### Results for films that contain hafnium: surface energy and ionisation energy

The following table lists 8 films that contain hafnium together with their surface energy and ionisation energy, values that were obtained from PBEsol calculations carried out in Quantum ESPRESSO.

\begin{tabular}{lrrrr}
\hline
crystal & crystal structure & film & surface energy (J/m²) & ionisation energy (eV) \\
\hline
HfMoO5(010) & Cm & 9.6 Å & 0.31 & 6.994 \\
BaHfN2(11-20) & R3m & 9.1 Å & 0.79 & 2.930 \\
HfNbO4(100) & P-42\_1m & 9.6 Å & 1.00 & 4.406 \\
Hf3SiO8(010) & Cmmm & 9.9 Å & 1.13 & 7.133 \\
Hf3SnO8(001) & Immm & 10.2 Å & 1.33 & 6.991 \\
SrHfO3(100) & Pnma & 8.6 Å & 1.39 & 5.883 \\
HfTiRuN3(010) & Imm2 & 8.3 Å & 1.41 & 3.682 \\
HfO2(001) & rutile & 8.0 Å & 2.14 & 5.250 \\
\hline
\end{tabular}

The highest ionisation energy in the table is found for Hf3SiO8(010), namely 7.133 eV, and the lowest for BaHfN2(11-20), namely 2.930 eV. For the crystals considered here, knowing the ionisation energy says little about the surface energy, as no consistent relation between them can be seen. A close match in ionisation energy does not guarantee a similar surface energy: HfMoO5(010) and Hf3SiO8(010), with 6.994 eV and 7.133 eV, have a surface energy of 0.31 J/m² and 1.13 J/m² respectively.